**Calculated formation energy, mean nearest-neighbour distance and density of states near the Fermi level for crystals that contain nitrogen**

For 12 crystals that contain nitrogen, we calculated the formation energy, mean nearest-neighbour distance and density of states near the Fermi level with LDA in Quantum ESPRESSO 7.5, and the results are collected below. No calculation is needed for the mean atomic mass, which is fixed by the chemical formula.

| crystal | structure | formation energy (eV/atom) | mean nearest-neighbour distance (Å) | DOS within 0.2 eV of the Fermi level (states/eV per atom) | mean atomic mass (u) |
|---|---|---|---|---|---|
| Ti2N | P-31m | −1.602 | 2.052 | 0.8 | 37 |
| TiMoCN | P4/mmm | −0.899 | 2.116 | 0.5 | 42 |
| Ti3NbN4 | R-3m | −2.005 | 2.098 | 0.4 | 37 |
| TiWN | P31m | −1.169 | 2.048 | 0.4 | 82 |
| Ti3Nb2N5 | R-3m | −1.894 | 2.107 | 0.4 | 40 |
| Ga3SbN2 | I-4m2 | −0.235 | 2.113 | 0.4 | 60 |
| TiNbCN | P4/mmm | −1.347 | 2.149 | 0.4 | 42 |
| ZrHf4N5 | I4/mmm | −2.190 | 2.230 | 0.3 | 88 |
| HfTiCN | P4/mmm | −1.604 | 2.184 | 0.3 | 63 |
| Hf5CN4 | R-3m | −1.979 | 2.236 | 0.3 | 96 |
| Hf3TiN4 | Imm2 | −2.114 | 2.184 | 0.3 | 80 |
| Nb2W3C2N3 | Pm | −0.840 | 2.172 | 0.2 | 80 |

A larger mean nearest-neighbour distance tends to go with a lower density of states near the Fermi level, although not in every case. One exception is TiMoCN against Ti3NbN4: TiMoCN has the larger mean nearest-neighbour distance (2.116 Å against 2.098 Å), yet its density of states near the Fermi level is higher, at 0.5 states/eV per atom compared with 0.4 states/eV per atom.

Another counter-example: although ZrHf4N5 has a larger mean nearest-neighbour distance than Nb2W3C2N3 (2.230 Å and 2.172 Å respectively), its density of states near the Fermi level is higher, at 0.3 states/eV per atom compared with 0.2 states/eV per atom. Hf5CN4 has the largest mean nearest-neighbour distance in the table, at 2.236 Å, while TiWN has the smallest mean nearest-neighbour distance, at 2.048 Å. Ti2N and TiWN have almost the same mean nearest-neighbour distance (2.052 Å and 2.048 Å), but their density of states near the Fermi level differs clearly: 0.8 states/eV per atom against 0.4 states/eV per atom.